### Band gaps of crystals of 5 elements

Calculations with LDA in GPAW supply the band gaps of 8 crystals of 5 elements, which the following table sets side by side. Before these calculations, PBEsol relaxes the crystal structures. The mean atomic mass is simple arithmetic on the formula, not an output of the calculations.

```
crystal                band gap (eV)  mean atomic mass (u)
Mg2ZrHf2TiO10 (Cm)              3.32                  44.0
Mg2ZnCdSeS3 (Amm2)              1.38                  50.2
BaCaHfSnO6 (F-43m)              3.81                  57.1
CsKInAgCl6 (F-43m)              0.62                  60.7
Sc2NbVAl4Sb4 (C222)             0.00                  69.1
Co4W4B2AsP (Pm)                 0.00                  91.6
Cs6YSc2As3Se3 (P-62m)           0.00                  95.9
Ge2SnPbBi4Te10 (P1)             0.16                 143.5
```

The table shows an opposing tendency: a higher mean atomic mass usually goes with a smaller band gap. With a mean atomic mass of 143.5 u, Ge2SnPbBi4Te10 outranks Sc2NbVAl4Sb4 at 69.1 u. Its band gap, however, comes out larger: 0.16 eV for Ge2SnPbBi4Te10 against 0.00 eV for Sc2NbVAl4Sb4.

Measured band gaps are usually larger than those that LDA predicts.